The table lists the band gap, elastic constant C11 and Poisson's ratio of 10 crystals that contain cadmium, calculated with PBEsol in VASP 6.6.1.

```
crystal,structure,band gap (eV),C11 (GPa),Poisson's ratio
Cd3HgTe3S,R3m,0.21,69.72,0.35
Cd3SnTe4,P4/mmm,0.00,82.37,0.31
Cd5TeSe2S2,I-4m2,0.42,80.39,0.37
Cd4Se3S,P-4m2,0.57,81.19,0.37
CaCdO2,P-4m2,1.33,136.08,0.41
Na2CdPb,F-43m,0.00,36.71,0.29
HgCdSe2,P-4m2,0.00,76.70,0.37
Cd3HgTe2Se2,P3m1,0.00,65.52,0.36
Hf2Cd,I4/mmm,0.00,193.44,0.30
CdPbO3,R-3,0.00,216.91,0.36
```

Of the crystals listed, CdPbO3 has the highest elastic constant C11 (216.91 GPa) and Na2CdPb the lowest elastic constant C11 (36.71 GPa). The elastic constant C11 and the Poisson's ratio show no clear relation in this table. Measured band gaps are usually larger than those obtained with PBEsol.